Listed: volume per atom and density of 7 crystals of the CsCl type that contain sulfur, computed with LDA in VASP. Mean atomic masses are taken from the formulas, not from the calculations.

```
crystal  volume per atom (Å³)  mean atomic mass (u)  density (g/cm³)
MgS                      16.6                 28.18              2.8
MnS                      16.6                 43.50              4.4
SnS                      20.7                 75.38              6.1
BaS                      26.6                 84.70              5.3
LaS                      21.3                 85.48              6.7
TlS                      21.0                118.22              9.4
PbS                      22.2                119.63              9.0
```

Where the volume per atom is larger, the mean atomic mass is usually higher as well. The trend is not followed by BaS and TlS. The volume per atom of BaS is larger (26.6 Å³, against 21.0 Å³ for TlS), while the mean atomic mass of BaS, at 84.70 u, is lower than the 118.22 u of TlS. The volume per atom of SnS (20.7 Å³) is close to that of TlS (21.0 Å³). Their mean atomic mass, however, is 75.38 u and 118.22 u respectively.